Listed below are 10 crystals that contain carbon with their formation energy and Young's modulus. All values were computed with PET-OMat-S using UPET 0.3.1.

```
crystal           formation energy (eV/atom)  Young's modulus (GPa)
Ta6NbC7 (Immm)                        −0.625                  445.5
Ta4MoC5 (R-3m)                        −0.484                  444.2
HfNbC2 (Fmmm)                         −0.787                  425.8
TaNb3C4 (Cmmm)                        −0.553                  408.3
Hf2NbCN2 (Imm2)                       −1.354                  367.5
Ti2Ru2CN (I-4m2)                      −0.376                  216.2
Fe2NiC (Cc)                            0.063                  194.2
TaSi3Ge2C2 (Pm)                        0.118                  178.0
Ge3C (R3m)                             0.549                  117.7
GePb2C (R3m)                           0.983                   43.3
```

No crystal in the table exceeds the formation energy of GePb2C, which is 0.983 eV/atom. None falls below that of Hf2NbCN2, which is −1.354 eV/atom. The formation energy and the Young's modulus broadly move in opposite directions across the table. Ta4MoC5 and Hf2NbCN2 depart from this. Ta4MoC5 has the higher formation energy (−0.484 eV/atom against −1.354 eV/atom), yet its Young's modulus is higher (444.2 GPa against 367.5 GPa). Dividing the table by whether the crystals contain germanium gives 3 crystals with a mean formation energy of 0.550 eV/atom and a remainder with a mean of −0.588 eV/atom.